Crystals of space group P4/nmm: minimum optical phonon frequency and density

For 15 crystals of space group P4/nmm, the table gives the minimum optical phonon frequency and density as calculated with AM05 in SIESTA 5.4.2.

| crystal | min. optical phonon at Γ (cm⁻¹) | density (g/cm³) |
|---|---|---|
| CaClF | 136 | 3.058 |
| ZrSiS | 135 | 5.044 |
| MoSiAs | 130 | 7.248 |
| SrGeN2 | 111 | 5.520 |
| NbSiAs | 109 | 6.807 |
| KMgP | 108 | 2.091 |
| KMgAs | 100 | 2.845 |
| BaClF | 82 | 4.529 |
| KMgSb | 74 | 3.217 |
| LaCuSO | 71 | 6.338 |
| KMgBi | 53 | 4.476 |
| PbClF | 50 | 7.105 |
| LaAgSO | 49 | 6.712 |
| SnClF | 34 | 4.925 |
| KTiBiO4 | −142 | 6.071 |

Knowing the minimum optical phonon frequency of a crystal here says little about its density. The density separates NbSiAs (6.807 g/cm³) clearly from KMgP (2.091 g/cm³), even though their values of minimum optical phonon frequency are nearly equal at 109 cm⁻¹ and 108 cm⁻¹.

In the phonon table, we report imaginary frequencies as negative values. Any such value means that the structure is unstable in the given form. The results do not reveal which of these crystals can be produced. Several of them remain purely theoretical.